Crystals that contain silicon: calculated density and volume per atom

We calculated the density and volume per atom of 11 crystals that contain silicon with PBEsol in VASP. The results are collected in the table below. The mean atomic mass follows from the chemical formula alone, so it is not a calculated result.

| crystal | density (g/cm³) | mean atomic mass (u) | volume per atom (Å³) |
|---|---|---|---|
| Si4GeSn2PbC4 (Cm) | 5.54 | 56.5 | 16.9 |
| NbSi2C3 (P3m1) | 4.43 | 30.9 | 11.6 |
| Si3Sb4 (P31c) | 4.74 | 81.6 | 28.6 |
| TaVSi4 (C2/m) | 7.05 | 57.4 | 13.5 |
| CoRu3Si8 (Pm-3m) | 5.70 | 48.9 | 14.2 |
| CoPdSi2 (P2_1) | 7.55 | 55.4 | 12.2 |
| TaVSi2Ge2 (Cm) | 8.37 | 72.2 | 14.3 |
| GaSiP (R3m) | 3.55 | 42.9 | 20.1 |
| YNi2SiB2 (I4/mmm) | 5.62 | 42.7 | 12.6 |
| Sr2SiGeO6 (P4/mmm) | 5.94 | 37.2 | 10.4 |
| CoPtW8Si2 (P422) | 16.87 | 148.4 | 14.6 |

Crystals with a higher mean atomic mass mostly have a larger volume per atom as well. This is a tendency, not a strict rule. TaVSi4 and GaSiP do not follow this tendency. TaVSi4 has the higher mean atomic mass (57.4 u against 42.9 u), but its volume per atom is smaller (13.5 Å³ against 20.1 Å³). GaSiP and YNi2SiB2 have nearly the same mean atomic mass (42.9 u and 42.7 u), but clearly different volumes per atom (20.1 Å³ and 12.6 Å³). The largest volume per atom in the table belongs to Si3Sb4 (28.6 Å³), and the smallest to Sr2SiGeO6 (10.4 Å³). Calculations of this kind do not show whether all of these crystals can be made. Some of them exist only on paper.